This table gives 11 crystals that contain iron with their net spin moments per atom, calculated in FLEUR with WC. Before these runs, each structure was relaxed with PBEsol. The mean atomic mass is fixed by the formula and is not a result of the runs.

```
crystal             net moment per atom (μB)  mean atomic mass (u)
Fe3Ni5PdPt3 (Pmmm)                       1.1                  96.1
Fe2CoNi2 (P4/m)                          1.6                  57.6
Fe3Co5 (I4/mmm)                          1.8                  57.8
FeNiPdPt (Pmmm)                          1.1                 104.0
Fe6CoNi (P4/mmm)                         2.2                  56.6
Fe3Co (Cmmm)                             2.2                  56.6
CrFe3 (P4/mmm)                           1.4                  54.9
FeCo2Ni (P2/m)                           1.6                  58.1
MnCr4FeB4 (P4/m)                         0.3                  36.2
FeCo2Si (Heusler)                        1.3                  50.4
FeSn (P6/mmm)                            0.8                  87.3
```

Net spin moment per atom and mean atomic mass are not clearly related here. For the 6 crystals that contain cobalt, mean net spin moment per atom is 1.8 μB. For all others it is 0.9 μB.